Below are 6 elemental crystals. For each, elastic constant C12, transverse speed of sound and estimated Vickers hardness were computed with MACE-MPA-0 in MACE.

```json
[
  {"crystal": "Sn", "structure": "diamond", "C12 (GPa)": 30, "transverse speed of sound (km/s)": 1.39, "estimated Vickers hardness (GPa)": 1.6},
  {"crystal": "Sn", "structure": "P6_3/mmc", "C12 (GPa)": 31, "transverse speed of sound (km/s)": 1.70, "estimated Vickers hardness (GPa)": 2.4},
  {"crystal": "Ge", "structure": "diamond", "C12 (GPa)": 54, "transverse speed of sound (km/s)": 2.87, "estimated Vickers hardness (GPa)": 6.4},
  {"crystal": "Si", "structure": "diamond", "C12 (GPa)": 66, "transverse speed of sound (km/s)": 4.64, "estimated Vickers hardness (GPa)": 7.4},
  {"crystal": "Si", "structure": "P6_3/mmc", "C12 (GPa)": 58, "transverse speed of sound (km/s)": 4.84, "estimated Vickers hardness (GPa)": 8.0},
  {"crystal": "C", "structure": "diamond", "C12 (GPa)": 169, "transverse speed of sound (km/s)": 10.73, "estimated Vickers hardness (GPa)": 60.6}
]
```

Estimated Vickers hardness and transverse speed of sound put the crystals in one and the same order. No row breaks it. C has the highest transverse speed of sound in the table, 10.73 km/s. Sn (diamond) has the lowest transverse speed of sound, 1.39 km/s.